The volume per atom, Debye temperature, longitudinal speed of sound and formation energy given here for 12 crystals that contain hydrogen came from SevenNet-0 calculations run in SevenNet.

```
crystal              structure  volume per atom (Å³)  elastic Debye temperature (K)  longitudinal speed of sound (km/s)  formation energy (eV/atom)
AlHO2                     Pnma                   7.5                            969                                9.57                      −2.347
GaHO2                     Pnma                   8.5                            611                                6.83                      −1.598
Mg3CdH8                   Cmmm                  10.2                            397                                5.04                      −0.083
RbMnH3        cubic perovskite                  12.7                            387                                4.47                       0.015
NaLiH4Cl2O2               Cmcm                  13.1                            343                                4.39                      −1.402
K2ZnH4                  I4/mmm                  14.6                            340                                4.39                      −0.168
Na3LiH8Cl4O4              C2/m                  13.7                            338                                4.39                      −1.398
MgAs2H4O8                  P-1                  12.6                            313                                3.90                      −1.375
BaSr2PbHF7                  Pm                  18.0                            275                                4.04                      −3.115
CsSrH3        cubic perovskite                  23.7                            240                                3.55                      −0.420
BaSrPb2HF7                Amm2                  18.1                            240                                3.72                      −2.740
MnHI                  P6_3/mmc                  25.7                            198                                3.21                      −0.087
```

The highest Debye temperature in the table belonged to AlHO2 (969 K), the lowest to MnHI (198 K). A higher Debye temperature tended to go with a higher longitudinal speed of sound in this table. Not every pair followed it. MgAs2H4O8 had a higher Debye temperature than BaSr2PbHF7 (313 K against 275 K), but a longitudinal speed of sound of 3.90 km/s, which was lower than the 4.04 km/s of BaSr2PbHF7. Averaged over the 5 crystals that contain oxygen, the Debye temperature was 515 K. For the remaining crystals the mean was 297 K. Whether every crystal in this data set can be made was not shown by these calculations. Some are known only on paper.